Here we have 7 crystals that contain selenium, and the table gives their effective hole mass and band gap as we calculate them with TASK in GPAW. We don't relax the structures in these runs. That step uses PBEsol, a different method, and happens first.

| crystal | structure | hole mass (mₑ) | band gap (eV) |
|---|---|---|---|
| ZnBe3Cd2Te3Se3 | P31m | 0.400 | 2.6 |
| ZrHf2TiSe8 | I-42m | 0.469 | 0.8 |
| Mg5Cd2Hg3TeSeS8 | Pm | 0.476 | 1.5 |
| Y4TeSeO4 | Cmmm | 0.516 | 2.9 |
| MgCd2SeS2 | Imm2 | 0.545 | 3.2 |
| BaSe | rock salt | 0.566 | 3.4 |
| Y2SeO2 | I4/mmm | 0.597 | 3.6 |

The table shows a clear tendency. Crystals whose band gap is larger mostly have an effective hole mass that is larger too. Compare ZnBe3Cd2Te3Se3 with ZrHf2TiSe8. With 2.6 eV against 0.8 eV, ZnBe3Cd2Te3Se3 has the larger band gap, yet its effective hole mass of 0.400 mₑ comes out smaller than the 0.469 mₑ we find for ZrHf2TiSe8. If we split the table, the 3 crystals that contain tellurium average 0.464 mₑ in effective hole mass, while the rest average 0.544 mₑ. If we scan the effective hole mass column, Y2SeO2 comes out on top and ZnBe3Cd2Te3Se3 ends up at the bottom.